**Calculated bulk modulus, effective electron mass and Poisson's ratio for crystals of three elements**

This brief collects calculated values of bulk modulus, effective electron mass and Poisson's ratio for 6 crystals of three elements. All calculations were done with HSE06+D3(BJ) in the unnamed code.

| crystal | structure | bulk modulus (GPa) | electron mass (mₑ) | Poisson's ratio |
|---|---|---|---|---|
| Si3GeS8 | I-42m | 39.07 | 0.406 | 0.25 |
| SiGeS4 | I4_1/a | 38.02 | 0.397 | 0.25 |
| SiGe3S8 | I-42m | 37.22 | 0.333 | 0.25 |
| Ga2Se2S3 | C2/m | 28.46 | 0.236 | 0.23 |
| Ga2SeS4 | C2/m | 26.98 | 0.311 | 0.21 |
| C4S3Br4 | P-1 | 10.56 | 1.499 | 0.30 |

There is no clear connection between the effective electron mass and the bulk modulus of these crystals. The mean bulk modulus is 38.10 GPa among the 3 crystals that contain germanium and 22.00 GPa among those that do not.